### Table: minimum direct gap, minimum optical phonon frequency and volume per atom for crystals that contain copper

For 6 crystals that contain copper, the minimum direct gap, minimum optical phonon frequency and volume per atom were calculated with r2SCAN, using the unnamed code. The results are gathered in the table below. The mean atomic mass is not a calculated result. It follows directly from the formula.

| crystal | structure | minimum direct gap (eV) | mean atomic mass (u) | min. optical phonon at Γ (cm⁻¹) | volume per atom (Å³) |
|---|---|---|---|---|---|
| Cu3IBr2 | P-3m1 | 0.74 | 79.56 | -47.7 | 20.607 |
| CuAgCl2 | P3m1 | 0.62 | 60.58 | 16.9 | 22.180 |
| CuAsS2 | Pnma | 0.45 | 50.65 | 36.1 | 19.513 |
| CdCu2GeTe4 | I-42m | 0.16 | 102.82 | 43.9 | 28.658 |
| Cu2HgGeS4 | I-42m | 0.31 | 66.07 | 44.5 | 19.891 |
| GaInCu2S4 | I-4 | 0.79 | 54.98 | 75.9 | 19.874 |

Start with the extremes. CdCu2GeTe4 has the largest volume per atom in the table, at 28.658 Å³. CuAsS2 has the smallest, at 19.513 Å³. There is a trend here. As the mean atomic mass goes up, the volume per atom tends to go up too. Expect some exceptions.

Not every pair follows the trend. For Cu3IBr2 the mean atomic mass is 79.56 u and the volume per atom is 20.607 Å³. For CuAgCl2 they are 60.58 u and 22.180 Å³. So Cu3IBr2 has the higher mean atomic mass, but its volume per atom is smaller. In this table, 3 crystals contain sulfur. Their mean volume per atom is 19.759 Å³. The remaining crystals average 23.815 Å³. In this table, a negative phonon frequency stands for an imaginary one. An imaginary frequency means the structure is not stable in this form.